## Density and effective hole mass of selected crystals that contain calcium

The following table summarizes calculated density and effective hole mass for 14 crystals that contain calcium. The calculations employed r2SCAN as implemented in VASP 6.6.1. The mean atomic mass is not a computed quantity but follows directly from the chemical formula.

| crystal | structure | density (g/cm³) | hole mass (mₑ) | mean atomic mass (u) |
|---|---|---|---|---|
| CaHf2PbO6 | Amm2 | 8.597 | 0.7 | 70 |
| CaHfAl2O6 | P4/mmm | 6.347 | 0.8 | 37 |
| CaTi2PbO6 | P4/mmm | 6.149 | 0.5 | 44 |
| CaZn2O3 | I4/mmm | 5.397 | 1.0 | 36 |
| CaGa2Te4 | Cccm | 5.117 | 0.5 | 99 |
| SrCa2Te3 | C2/m | 4.441 | 0.4 | 92 |
| Ca3Te2Se | P-6m2 | 4.092 | 0.5 | 76 |
| CaSe2 | I4/mmm | 3.959 | 0.6 | 66 |
| Ca3SbN | Pm-3m | 3.704 | 0.2 | 51 |
| Ca6SbAsN2 | Fm-3m | 3.475 | 0.2 | 47 |
| CaSiN2 | I-42d | 3.322 | 1.3 | 24 |
| CaBe6CdS8 | P-42m | 2.737 | 1.0 | 29 |
| CaCO3 | R-3c | 2.704 | 2.7 | 20 |
| CaS2 | I4/mmm | 2.376 | 0.8 | 35 |

With some exceptions, the crystals with a higher mean atomic mass show a smaller effective hole mass. One departure from the trend concerns CaGa2Te4 and Ca3SbN: the mean atomic mass of CaGa2Te4 is higher (99 u versus 51 u), yet its effective hole mass (0.5 mₑ) is larger than that of Ca3SbN (0.2 mₑ). Similarly, Ca3Te2Se and Ca6SbAsN2 depart from the trend: although the mean atomic mass of Ca3Te2Se is higher (76 u compared with 47 u), its effective hole mass is larger (0.5 mₑ versus 0.2 mₑ).